Crystals of space group R3m that contain arsenic: density and mean nearest-neighbour distance

Calculated with vdW-DF-cx in SIESTA, the density and mean nearest-neighbour distance of 7 crystals of space group R3m that contain arsenic are collected in the table below. The mean atomic mass is not a calculated result but follows from the formula.

| crystal | mean atomic mass (u) | density (g/cm³) | mean nearest-neighbour distance (Å) |
|---|---|---|---|
| GaInAs2 | 83.6 | 5.26 | 2.531 |
| In5AsP4 | 77.3 | 4.79 | 2.580 |
| GaIn4Sb4As | 109.1 | 5.48 | 2.742 |
| GaAlAs2 | 61.6 | 4.26 | 2.493 |
| NiAgAsCl | 69.2 | 6.48 | 2.418 |
| Ga4SbAs2P | 72.7 | 4.95 | 2.472 |
| Ga5Sb3As2 | 86.4 | 5.28 | 2.562 |

Of all entries, GaIn4Sb4As shows the largest mean nearest-neighbour distance and NiAgAsCl the smallest, with 2.742 Å and 2.418 Å respectively. Taken over the whole table, a higher mean atomic mass is mostly found together with a larger mean nearest-neighbour distance. With a mean nearest-neighbour distance of 2.580 Å, In5AsP4 exceeds GaInAs2 (2.531 Å) in this respect, yet the mean atomic mass of In5AsP4, 77.3 u, is lower than that of GaInAs2, 83.6 u. Whether every one of these crystals can actually be made is not something these calculations can show. Some of them exist only on paper.